Calculations with PBE in Quantum ESPRESSO were carried out for 6 point defects in crystals that contain oxygen, and the resulting outward shift of the neighbours, maximum shift of a host atom, defect formation energy and maximum atomic spin moment are collected in the table.

```
crystal     crystal structure                                       defect  mean outward shift of neighbours (Å)  max. shift of a host atom (Å)  defect formation energy (eV)  max. spin moment of an atom (μB)
CdO                 rock salt                 Cd vacancy, cell of 31 atoms                                   0.2                            0.2                         1.649                              0.15
Na5Ag3O4               I4/mmm  Na vacancy (10-fold site), cell of 23 atoms                                   0.1                            0.1                         1.870                              0.22
Zn2Al3GaO8               R-3m          Zn-on-Al antisite, cell of 28 atoms                                   0.1                            0.1                         5.797                              0.14
Sr2Co2O5               P4/mmm                 Sr vacancy, cell of 35 atoms                                   0.1                            0.2                         6.045                              2.24
GeSn3O8                  Cmmm   Sn vacancy (site 2 of 2), cell of 23 atoms                                   0.1                            0.2                        10.908                              0.47
Ba2ZrO4                I4/mmm                 Zr vacancy, cell of 34 atoms                                   0.2                            0.3                        15.281                              0.54
```

On the whole, defect formation energy increases along with maximum atomic spin moment: where the maximum atomic spin moment is larger, the defect formation energy is usually higher too. An exception is found for the Cd vacancy in CdO and the Zn-on-Al antisite in Zn2Al3GaO8: the Cd vacancy in CdO has the larger maximum atomic spin moment of the two (0.15 μB against 0.14 μB), yet its defect formation energy is lower (1.649 eV against 5.797 eV). In terms of maximum atomic spin moment, the Sr vacancy in Sr2Co2O5 comes out on top with 2.24 μB, and the Zn-on-Al antisite in Zn2Al3GaO8 at the bottom with 0.14 μB. All defects are taken as neutral, with energies given relative to the pure elements as the source and sink of atoms.